A table of distance to the site's neighbours and change in volume per atom for point defects in crystals that contain selenium

For 13 point defects in crystals that contain selenium, the distance to the site's neighbours and change in volume per atom were computed with rev-vdW-DF2 in VASP, and the results appear in the table.

| crystal | crystal structure | defect | mean distance to neighbours (Å) | change in volume (%) |
|---|---|---|---|---|
| Sn3Se4S2 | P-3m1 | I-doped, cell of 36 atoms | 3.0703 | 1.663 |
| ZrHfTeSe3 | P3m1 | Sb-doped, cell of 24 atoms | 2.9594 | -0.995 |
| InSe | R3m | Br-doped, cell of 28 atoms | 2.8597 | 1.751 |
| Pt3Se5S | P3m1 | 20% Sb | 2.6294 | 1.540 |
| Mo2Se3S | P3m1 | As-doped, cell of 24 atoms | 2.5620 | -0.910 |
| NbWSe3S | P3m1 | 4.17% As | 2.5588 | -0.207 |
| TaWSe4 | P-6m2 | 6.25% As, +0.5% biaxial strain in the (0001) plane | 2.5577 | -1.970 |
| SnSe2 | CdI2 type | 11.1% V | 2.5525 | -3.747 |
| MoTeSe | P-6m2 | 12.5% V | 2.5158 | -0.802 |
| Al2TeSe | P6_3mc | As-doped, cell of 32 atoms | 2.4648 | -1.128 |
| NbW3Se8 | Pmm2 | 12.5% P | 2.4214 | -1.800 |
| WMoSe4 | P-6m2 | P-doped, cell of 24 atoms | 2.4174 | -1.326 |
| CrWSe4 | P-6m2 | P-doped, cell of 24 atoms | 2.4130 | -1.704 |

The change in volume per atom and the distance to the site's neighbours tended to go up together in this table. A counterexample came from P-doped WMoSe4 and SnSe2 with 11.1% V: with -1.326 % the change in volume per atom of P-doped WMoSe4 was larger than the -3.747 % of SnSe2 with 11.1% V, but its distance to the site's neighbours of 2.4174 Å was smaller than 2.5525 Å.

The comparison of NbWSe3S with 4.17% As with Sb-doped ZrHfTeSe3 turned up a further case. The change in volume per atom of NbWSe3S with 4.17% As was larger (-0.207 % versus -0.995 %), and yet the distance to the site's neighbours of NbWSe3S with 4.17% As was smaller (2.5588 Å versus 2.9594 Å). Averaged over the 5 crystals that contain tungsten, the distance to the site's neighbours came to 2.4737 Å. For the others it was 2.7017 Å. No crystal in the table exceeded the distance to the site's neighbours of I-doped Sn3Se4S2, which came to 3.0703 Å, and none fell below the 2.4130 Å of P-doped CrWSe4.